Table contents: shear modulus and transverse speed of sound of 14 crystals that contain indium, from r2SCAN+D3(BJ) calculations performed with VASP.

```
crystal             shear modulus (GPa)  transverse speed of sound (km/s)
In2AsP (P-4m2)                     32.3                              2.49
GaInSb2 (P3m1)                     25.8                              2.14
LuIn3 (Cu3Au type)                 29.3                              1.78
In2SbAs (P-4m2)                    24.4                              2.08
In3Sb2P (Imm2)                     25.9                              2.18
In3As2P (Imm2)                     30.9                              2.40
InP (zinc blende)                  34.9                              2.71
AlGaInAs3 (P3m1)                   39.3                              2.81
AlGaIn2N4 (P-42m)                  81.0                              3.64
InSb (zinc blende)                 22.9                              2.01
GaInAs2 (P3m1)                     35.0                              2.52
AlGaIn2As4 (Pmm2)                  36.6                              2.66
AlGaIn2Sb4 (Pmm2)                  27.1                              2.25
AlGaInSb3 (P3m1)                   26.8                              2.27
```

The data show a general trend of transverse speed of sound rising with shear modulus. LuIn3 deviates from this trend: its shear modulus (29.3 GPa) exceeds that of GaInSb2 (25.8 GPa), yet its transverse speed of sound (1.78 km/s) is lower than that of GaInSb2 (2.14 km/s).

Crystals that contain antimony (6 in total) show a mean shear modulus of 25.5 GPa, compared with 39.9 GPa for the others. The shear modulus ranges from 22.9 GPa for InSb to 81.0 GPa for AlGaIn2N4.